## Calculated maximum gap near the Fermi level, outward shift of the neighbours, defect formation energy and maximum shift of a host atom of point defects in crystals that contain gallium

For 18 point defects in crystals that contain gallium, the table gives the maximum gap near the Fermi level, outward shift of the neighbours, defect formation energy and maximum shift of a host atom as PBEsol calculations in VASP yield them.

| crystal | crystal structure | defect | max. gap near the Fermi level (eV) | mean outward shift of neighbours (Å) | defect formation energy (eV) | max. shift of a host atom (Å) |
|---|---|---|---|---|---|---|
| GaAlP2 | R3m | Al-on-Ga antisite, cell of 28 atoms | 1.5 | 0.01 | -0.339 | 0.006 |
| Al2Ga9InN12 | Cm | N vacancy (site 1 of 8), cell of 23 atoms | 2.3 | -0.06 | 3.716 | 0.324 |
| Al2GaInO6 | Cm | In-on-Al antisite (site 1 of 2), cell of 30 atoms | 2.6 | 0.22 | 4.365 | 0.234 |
| ScGa3O6 | Cm | Ga vacancy (site 2 of 3), cell of 29 atoms | 2.3 | 0.20 | 8.863 | 0.331 |
| AlGa2P3 | Imm2 | P-on-Al antisite, cell of 30 atoms | 0.9 | 0.04 | 3.048 | 0.057 |
| GaAl3N4 | P-42m | Ga-on-Al antisite (site 1 of 2), −3% biaxial strain in the (001) plane, cell of 32 atoms | 3.0 | 0.05 | 1.851 | 0.048 |
| Al3GaB2N6 | Cm | Ga-on-Al antisite (site 1 of 3), cell of 36 atoms | 3.9 | 0.04 | 1.757 | 0.062 |
| AlGaO3 | R-3 | Ga-on-Al antisite, cell of 40 atoms | 3.9 | 0.05 | 3.062 | 0.068 |
| Ga2CuAgO4 | P-6m2 | Ga vacancy, cell of 31 atoms | 0.9 | 0.13 | 7.583 | 0.166 |
| Ga4SnSe7 | Pc | Sn-on-Se antisite (site 6 of 7), cell of 24 atoms | 0.3 | -0.24 | 1.944 | 0.800 |
| Al4GaSb5 | Imm2 | Ga-on-Al antisite (site 1 of 2), cell of 30 atoms | 0.9 | -0.01 | -0.007 | 0.016 |
| Ga3InO6 | Cm | O vacancy (site 6 of 6), cell of 29 atoms | 1.9 | -0.10 | 4.433 | 0.346 |
| ScAl2GaO6 | R3 | O vacancy (site 1 of 2), cell of 39 atoms | 2.2 | -0.05 | 6.411 | 0.216 |
| GaIn3N4 | P3m1 | N vacancy (site 4 of 4), cell of 31 atoms | 0.8 | -0.07 | 1.490 | 0.082 |
| MgAlGaO4 | R3m | Mg-on-Al antisite, cell of 28 atoms | 3.0 | 0.13 | 2.547 | 0.169 |
| GaInO3 | R32 | In vacancy, cell of 39 atoms | 1.4 | 0.15 | 7.941 | 0.405 |
| Al5GaAs6 | Pmm2 | Al vacancy (site 1 of 3), cell of 23 atoms | 0.9 | -0.17 | 3.915 | 0.288 |
| GaIn2N3 | Pm | N vacancy (site 4 of 6), cell of 23 atoms | 0.9 | -0.01 | 1.996 | 0.208 |

The defect formation energy ranges from -0.339 eV for the Al-on-Ga antisite in GaAlP2 to 8.863 eV for the Ga vacancy in ScGa3O6. The table shows a tendency for the maximum shift of a host atom to increase along with the defect formation energy.

One exception involves the Ga vacancy in Ga2CuAgO4 and the Sn-on-Se antisite in Ga4SnSe7. Although the Ga vacancy in Ga2CuAgO4 has the higher defect formation energy, with 7.583 eV against 1.944 eV, its maximum shift of a host atom of 0.166 Å is smaller than that of the Sn-on-Se antisite in Ga4SnSe7, 0.800 Å. Averaged over the 8 crystals that contain oxygen, the defect formation energy comes to 5.651 eV, compared with 1.937 eV for the rest.

These energies describe neutral defects, for atoms exchanged with the pure elements.